The effective electron mass, effective hole mass and minimum direct gap given here for 11 crystals that contain tellurium are calculated values, obtained with WC in GPAW. Prior to these calculations, the structures were relaxed with r2SCAN. The mean atomic mass is not a result of the calculations but follows from the chemical formula.

| crystal | electron mass (mₑ) | mean atomic mass (u) | hole mass (mₑ) | minimum direct gap (eV) |
|---|---|---|---|---|
| KTeCN (Pbcm) | 0.83 | 48.18 | 1.6 | 2.866 |
| Ca4Te3Se (P-4m2) | 0.27 | 77.76 | 1.4 | 2.409 |
| CsAu3Te2 (P-3m1) | 0.30 | 163.17 | 1.0 | 2.281 |
| Cd2Pb2Te3Se (P3m1) | 0.23 | 137.62 | 0.9 | 1.243 |
| Mg4Te3Se (P-4m2) | 0.19 | 69.87 | 0.4 | 2.077 |
| ZnPbTeSe (P3m1) | 0.38 | 119.79 | 0.4 | 0.950 |
| Zn3Te2Se (Imm2) | 0.08 | 88.39 | 0.2 | 0.962 |
| Zn4Te3Se (P-4m2) | 0.08 | 90.41 | 0.2 | 0.962 |
| AlGaAg2Te4 (I-4) | 0.07 | 102.86 | 0.2 | 0.611 |
| InCu2BTe4 (I-4) | 0.07 | 95.39 | 0.1 | 0.633 |
| Cd4Te3Se (Pmm2) | 0.04 | 113.93 | 0.1 | 0.410 |

Crystals with a larger effective hole mass tend to have a larger effective electron mass as well. An exception is formed by Ca4Te3Se and ZnPbTeSe: Ca4Te3Se has the larger effective hole mass (1.4 mₑ against 0.4 mₑ), yet its effective electron mass is smaller (0.27 mₑ against 0.38 mₑ). The effective electron mass ranges from 0.04 mₑ for Cd4Te3Se to 0.83 mₑ for KTeCN.